We calculated the mean nearest-neighbour distance and density of 14 crystals of space group P4/mmm that contain platinum with LDA, using VASP, and list them in the following table. The mean atomic mass is taken from the formulas. It is not an output of the calculations.

```
crystal     mean nearest-neighbour distance (Å)  mean atomic mass (u)  density (g/cm³)
Fe2Co9Pt                                   2.42                    70            11.02
Fe2Ni9Pt                                   2.43                    70            10.87
NiCu9Pt2                                   2.51                    85            12.18
Pt5SiSb                                    2.53                   161            16.98
Al2PtRh                                    2.59                    88            10.82
AlCuPt2                                    2.62                   120            14.91
TiAl2Pt                                    2.67                    74             8.36
In2Pt8Se                                   2.70                   170            17.55
PdPt                                       2.73                   151            17.28
Ta3Pt5W2                                   2.75                   189            20.41
LiIn2AgPt4                                 2.76                   141            15.07
MgTaPt2                                    2.76                   149            16.10
ZnCd2Pt                                    2.77                   121            12.03
In2AgAuPt4                                 2.81                   164            16.97
```

The density is highest for Ta3Pt5W2, at 20.41 g/cm³, and lowest for TiAl2Pt, at 8.36 g/cm³. Across the table, a higher density and a higher mean atomic mass generally occur together. The trend does not hold for Fe2Co9Pt and Al2PtRh, among others: Fe2Co9Pt has the higher density of the two (11.02 g/cm³ against 10.82 g/cm³) but a lower mean atomic mass (70 u against 88 u). The mean density is 11.36 g/cm³ among the 3 crystals that contain aluminium and 15.13 g/cm³ among the rest.